Calculated density, mean nearest-neighbour distance and band gap (method HSE06, code unnamed) are tabulated for 15 crystals that contain silver.

```
crystal	structure	density (g/cm³)	mean nearest-neighbour distance (Å)	band gap (eV)
YAgS2	P-42_1m	4.940	2.64	2.23
Ag3P	ReO3 type	5.282	2.41	1.98
InAgGeSe4	I-4	5.370	2.45	1.91
In2CuAgSe4	I-4	5.611	2.52	0.85
Ag2SiTe3	Cmc2_1	5.658	2.59	1.30
GaAg2BSe4	I-4	5.758	2.27	1.92
Ti3Ag	P6_3/mmc	6.131	2.81	0.00
Zr2Ti2CuAg	P4mm	6.792	2.80	0.00
Zr4Ti4ZnAg3	I4mm	6.894	2.83	0.00
TiAlAg2	Cmcm	7.216	2.80	0.00
Cu2AgSn3	R-3c	8.003	2.64	0.00
CuAg2Sn3	R-3c	8.023	2.74	0.00
AgSn	NiAs type	8.060	2.85	0.00
Cu2Ag	P4/nmm	8.934	2.54	0.00
Ag2Sn	Cmcm	9.083	2.91	0.00
```

Crystals with a higher density tend to have a smaller band gap. GaAg2BSe4 and In2CuAgSe4 do not follow this: GaAg2BSe4 has the higher density (5.758 g/cm³ against 5.611 g/cm³), but its band gap is larger (1.92 eV against 0.85 eV).